**Bulk modulus and formation energy of crystals of two elements**

Using the unnamed code with LDA, we obtained the bulk modulus and formation energy of 6 crystals of two elements, listed below.

| crystal | structure | bulk modulus (GPa) | formation energy (eV/atom) |
|---|---|---|---|
| ZrSi2 | Cmcm | 138 | -0.761 |
| NiAl | CsCl type | 186 | -0.703 |
| TiSi2 | Cmcm | 144 | -0.680 |
| AuAl2 | fluorite | 121 | -0.498 |
| CsH | rock salt | 12 | -0.290 |
| Mo3Ge | Pm-3n | 269 | -0.204 |

No clear trend links the bulk modulus to the formation energy within this table.